The ionisation energy and minimum direct gap of sheets that contain oxygen

Each row of the table is one of 7 sheets that contain oxygen. The columns give the ionisation energy and minimum direct gap from r2SCAN+D4 calculations. VASP was used for all of them. The atomic positions and cells had already been relaxed with PBE+D3(BJ).

```
crystal             form  ionisation energy (eV)  minimum direct gap (eV)
SI2O6           2 layers                     7.6                      2.4
Bi4BrCl3O4  single layer                     7.7                      3.1
CaCdH4O4        3 layers                     4.8                      3.4
LiIO4       single layer                     8.9                      3.5
BiClO           2 layers                     7.8                      3.6
MgH2O2          3 layers                     4.7                      4.1
AlOF            3 layers                     8.4                      6.4
```

For these crystals, the ionisation energy and the minimum direct gap appear unrelated. Of all crystals in the table, AlOF has the largest minimum direct gap, at 6.4 eV. The smallest minimum direct gap belongs to SI2O6, at 2.4 eV.